### Calculated band gap and electron affinity of single layers

This table shows the band gap and electron affinity of 12 single layers. None of the values is measured: all were calculated in GPAW 26.7.0 with HSE06@PBE. These calculations start from structures that had been relaxed with r2SCAN+D3(BJ), not with the method used for the values themselves.

```
crystal	band gap (eV)	electron affinity (eV)
CdCl2	5.327	3.591
CdGeBr6	2.610	5.140
BiSbI6	2.947	3.685
SnS2	2.435	4.908
SnO	3.410	2.624
In2Se3	1.975	3.936
HgI2	2.862	3.886
SiS2	2.792	3.461
SnSe2	1.460	5.000
SnO2	4.423	5.237
GeAs	2.110	3.398
Nb2SeS3Br4	2.289	3.614
```

The electron affinity of SnO2, 5.237 eV, is the largest in the table, while that of SnO, 2.624 eV, is the smallest. For these crystals the electron affinity does not follow the band gap in any clear way.